In this exercise we work with 10 crystals of space group P4/nmm that contain antimony, whose volume per atom and maximum atomic spin moment were computed at the PBE+U level in VASP. Unlike the other columns, the mean atomic mass comes from the chemical formula, not from the calculations.

```
crystal	volume per atom (Å³)	max. spin moment of an atom (μB)	mean atomic mass (u)
EuPd2Sb2	23.69	6.73	121.7
GdRhSb2	23.52	6.93	125.9
GdAuSbAs	22.99	6.90	137.7
EuCu2Sb2	22.71	6.73	104.5
EuNi2GeSb	19.01	6.71	92.7
Ni2AgSbO4	15.71	1.78	51.4
NaCo2SbO4	15.44	2.64	40.8
NaNi2SbO4	15.23	1.78	40.8
LiCo2SbO4	13.22	2.65	38.8
LiNi2SbO4	13.01	1.75	38.8
```

As a rule, though not without exceptions, a larger maximum atomic spin moment goes together with a higher mean atomic mass in this table. Compare LiCo2SbO4 with Ni2AgSbO4. With 2.65 μB against 1.78 μB, LiCo2SbO4 has the larger maximum atomic spin moment, and still its mean atomic mass is lower: 38.8 u against 51.4 u.

Reading down the column, GdRhSb2 has the largest maximum atomic spin moment, 6.93 μB, and LiNi2SbO4 the smallest, 1.75 μB. Splitting the table helps. For the 5 crystals that contain oxygen, the mean maximum atomic spin moment is 2.12 μB, and for the remaining ones it is 6.80 μB.